Table of crystals that contain titanium with maximum zone-centre phonon frequency without LO shift, Debye temperature and mean nearest-neighbour distance

Below are 10 crystals that contain titanium. The columns give their maximum zone-centre phonon frequency without LO shift, Debye temperature and mean nearest-neighbour distance. These values come from PET-OMat-S+D3(BJ) calculations in UPET 0.3.1.

| crystal | max. phonon at Γ, no LO shift (cm⁻¹) | elastic Debye temperature (K) | mean nearest-neighbour distance (Å) |
|---|---|---|---|
| Ti2GaPt2Sb (I-42d) | 294.1 | 297.9 | 2.574 |
| ZrTiCo2Sb2 (P-4m2) | 272.8 | 410.4 | 2.558 |
| TiPdGe (half-Heusler) | 257.1 | 355.7 | 2.551 |
| Ti2NiPtSi2 (Pmc2_1) | 435.7 | 487.0 | 2.402 |
| TiCoAs (half-Heusler) | 295.5 | 490.2 | 2.399 |
| TiWBi2O8 (C2) | 778.6 | 374.8 | 1.963 |
| Ti2NbVO8 (Cm) | 850.5 | 541.9 | 1.885 |
| Ti2TaVO8 (Cm) | 874.4 | 499.8 | 1.882 |
| TiWO5 (C2) | 911.6 | 507.0 | 1.877 |
| Ti3Si3N8 (P-6) | 954.7 | 586.2 | 1.789 |

Ti3Si3N8 has the highest Debye temperature in the table, at 586.2 K. Ti2GaPt2Sb has the lowest, at 297.9 K. The Debye temperature mostly falls as the mean nearest-neighbour distance grows. A few crystals may break this pattern. Compare Ti2NiPtSi2 with TiWBi2O8. The mean nearest-neighbour distance is larger for Ti2NiPtSi2, at 2.402 Å against 1.963 Å. The Debye temperature of Ti2NiPtSi2, 487.0 K, is nevertheless higher than that of TiWBi2O8, 374.8 K.